The table below lists band gap, electron affinity and ionisation energy for 12 sheets that contain selenium, calculated with HSE06 in VASP. These calculations start from structures relaxed earlier with PBE+D3(BJ).

| crystal | form | band gap (eV) | electron affinity (eV) | ionisation energy (eV) |
|---|---|---|---|---|
| ZrSe2 | 5 layers | 0.853 | 5.11 | 5.97 |
| ZrHfSe4 | 4 layers | 0.888 | 5.04 | 5.93 |
| ZrHf2Se6 | 2 layers | 1.002 | 4.94 | 5.94 |
| Bi2Se3 | parallel, Se over Se | 1.171 | 4.87 | 6.04 |
| ZrHf3Se8 | single layer | 1.149 | 4.85 | 5.99 |
| MgSbSe3 | 2 layers | 1.745 | 4.73 | 6.48 |
| PtSe2 | parallel, Se over a deeper Se | 0.580 | 4.57 | 5.15 |
| Bi2Te2Se | turned 180°, Te over Te | 1.103 | 4.39 | 5.50 |
| InSe | turned 180°, Se over Se | 1.982 | 4.21 | 6.19 |
| NbSe2Br2 | single layer | 2.007 | 3.86 | 5.87 |
| MoSe2 | parallel, Se over Se | 1.967 | 3.74 | 5.71 |
| P2Se3 | single layer | 2.692 | 3.32 | 6.01 |

There is a tendency for the band gap to go down as the electron affinity goes up, with some exceptions. ZrHf2Se6 and PtSe2 go against this tendency. ZrHf2Se6 has the larger electron affinity (4.94 eV against 4.57 eV), yet its band gap is larger (1.002 eV against 0.580 eV). Of all entries, ZrSe2 shows the largest electron affinity (5.11 eV) and P2Se3 the smallest (3.32 eV).